For 7 crystals of space group C2/m that contain selenium, the table lists the maximum zone-centre phonon frequency without LO shift, mean nearest-neighbour distance and formation energy as computed with SevenNet-0. I ran all calculations in SevenNet.

```
crystal       max. phonon at Γ, no LO shift (cm⁻¹)  mean nearest-neighbour distance (Å)  formation energy (eV/atom)
CaH2Se3CCl                                  2091.0                               1.8221                       −0.53
Ti3SiSe8                                     359.9                               2.4867                       −0.80
MgTi2Se2S2                                   307.9                               2.5419                       −1.30
Ge6SeS5                                      176.2                               2.5937                       −0.15
Sc2Ge3Te3Se3                                 191.2                               2.7434                       −0.66
Sb4Te3Se3                                    168.2                               2.9034                       −0.21
Sn4Te2SeS                                    143.6                               3.0203                       −0.37
```

Across the table, the maximum zone-centre phonon frequency without LO shift and the mean nearest-neighbour distance broadly move in opposite directions. Compare Sc2Ge3Te3Se3 and Ge6SeS5. The maximum zone-centre phonon frequency without LO shift of Sc2Ge3Te3Se3 is higher (191.2 cm⁻¹ against 176.2 cm⁻¹), but its mean nearest-neighbour distance is larger (2.7434 Å against 2.5937 Å), contrary to the tendency. CaH2Se3CCl shows the highest maximum zone-centre phonon frequency without LO shift in the table, 2091.0 cm⁻¹, while Sn4Te2SeS shows the lowest, 143.6 cm⁻¹.